Below are 6 crystals of space group I-4m2 that contain tellurium with their lattice parameter c, minimum optical phonon frequency and mean nearest-neighbour distance, all calculated with PBE using the unnamed plane-wave code.

| crystal | c (Å) | min. optical phonon at Γ (cm⁻¹) | mean nearest-neighbour distance (Å) |
|---|---|---|---|
| GeBiSbTe4 | 12.15 | -111.79 | 3.050 |
| GeBi2Te4 | 12.29 | -95.67 | 3.063 |
| PbBi2Te4 | 12.78 | -66.83 | 3.144 |
| Hg3TeS2 | 18.51 | 16.20 | 2.658 |
| Zn2CdTe3 | 19.04 | 40.15 | 2.715 |
| Zn3TeS2 | 16.96 | 60.18 | 2.432 |

Of these, Zn3TeS2 has the highest minimum optical phonon frequency (60.18 cm⁻¹) and GeBiSbTe4 the lowest minimum optical phonon frequency (-111.79 cm⁻¹). As a tendency, the lattice parameter c is larger where the minimum optical phonon frequency is higher. An exception: Zn3TeS2 has a higher minimum optical phonon frequency than Hg3TeS2 (60.18 cm⁻¹ against 16.20 cm⁻¹), and still its lattice parameter c of 16.96 Å is smaller than that of Hg3TeS2, 18.51 Å. The 3 crystals that contain bismuth have a mean minimum optical phonon frequency of -91.43 cm⁻¹, the others one of 38.84 cm⁻¹.

Read each negative value in the table as an imaginary frequency. If one appears, the structure is not stable as given.